This table gathers calculated values of the defect formation energy and maximum shift of a host atom for 13 point defects in crystals that contain aluminium. All of them come from PET-OMat-S calculations run in UPET.

\begin{tabular}{lrrrr}
\hline
crystal & crystal structure & defect & defect formation energy (eV) & max. shift of a host atom (Å) \\
\hline
AlGaInSb3 & Cm & Sb interstitial, cell of 37 atoms & 2.5 & 1.474 \\
AlAs & wurtzite & As interstitial, cell of 49 atoms & 2.8 & 1.371 \\
Al2AsP & R3m & P vacancy, cell of 51 atoms & 3.9 & 0.440 \\
ScAl3Ga2N6 & Cm & Al vacancy (site 1 of 3), cell of 35 atoms & 9.1 & 0.242 \\
Al5Ni2 & C2/m & Al vacancy (next to 10 Al and 2 Ni), cell of 27 atoms & 0.4 & 0.220 \\
Mg2AlIN2 & I-4m2 & Mg-on-Al antisite, cell of 30 atoms & 0.3 & 0.198 \\
InAlN2 & P3m1 & Cu interstitial, cell of 37 atoms & 3.4 & 0.171 \\
AlInSbP & Pmm2 & In-on-Al antisite, cell of 32 atoms & 0.4 & 0.158 \\
YSc2Al2N5 & C2/m & H interstitial, cell of 31 atoms & 2.3 & 0.156 \\
SrAl2Si2 & P-3m1 & Si-on-Al antisite, cell of 30 atoms & 0.6 & 0.156 \\
Al7Cu & C2/m & Cu-on-Al antisite (site 2 of 4), cell of 32 atoms & -0.2 & 0.104 \\
Al2Cu & CdI2 type & Al-on-Cu antisite, cell of 27 atoms & 0.2 & 0.094 \\
MgAl3 & Cmmm & Al-on-Mg antisite, cell of 32 atoms & -0.1 & 0.037 \\
\hline
\end{tabular}

As a broad tendency, the crystals with a higher defect formation energy are also the ones with a larger maximum shift of a host atom, though not in every case. The comparison between the H interstitial in YSc2Al2N5 and the Mg-on-Al antisite in Mg2AlIN2 departs from this pattern, since the H interstitial in YSc2Al2N5 has the higher defect formation energy, 2.3 eV against 0.3 eV, while its maximum shift of a host atom is smaller, 0.156 Å against 0.198 Å. If the crystals that contain nitrogen are taken separately, their 4 values of defect formation energy average 3.8 eV, whereas the others average 1.2 eV.

Here the defects carry no charge, and their energies are stated relative to exchanging atoms with the pure elements.